Below are the surface energy and band gap of 7 films that contain aluminium. None of these values is measured: each was calculated with PBEsol, using GPAW 26.7.0 with local orbitals.

\begin{tabular}{lrrrr}
\hline
crystal & crystal structure & film & surface energy (J/m²) & band gap (eV) \\
\hline
AlGaAu(110) & P4mm & 10.8 Å & 0.907 & 0.000 \\
Al2CoCu(110) & P4/mmm & 10.1 Å & 1.837 & 0.000 \\
AlCoCu(110) & half-Heusler & 3.9 Å & 1.661 & 0.000 \\
GaAlAs2(11-20) & P3m1 & 6.0 Å & 0.744 & 0.836 \\
AlInBiP(11-20) & R3m & 8.6 Å & 0.509 & 0.840 \\
AlGa2BAs4(11-20) & P3m1 & 3.8 Å & 0.493 & 1.364 \\
AlInP2(010) & Pmc2\_1 & 6.9 Å & 0.696 & 1.599 \\
\hline
\end{tabular}

The surface energy ranges from 0.493 J/m² for AlGa2BAs4(11-20) to 1.837 J/m² for Al2CoCu(110). There is a general tendency for the surface energy to fall as the band gap rises: a larger band gap mostly goes with a lower surface energy. Compare AlInP2(010) with AlInBiP(11-20): AlInP2(010) has the larger band gap (1.599 eV against 0.840 eV) but the higher surface energy (0.696 J/m² against 0.509 J/m²). Of the crystals in the table, 3 contain gallium. Their mean surface energy is 0.715 J/m², whereas that of the rest is 1.176 J/m².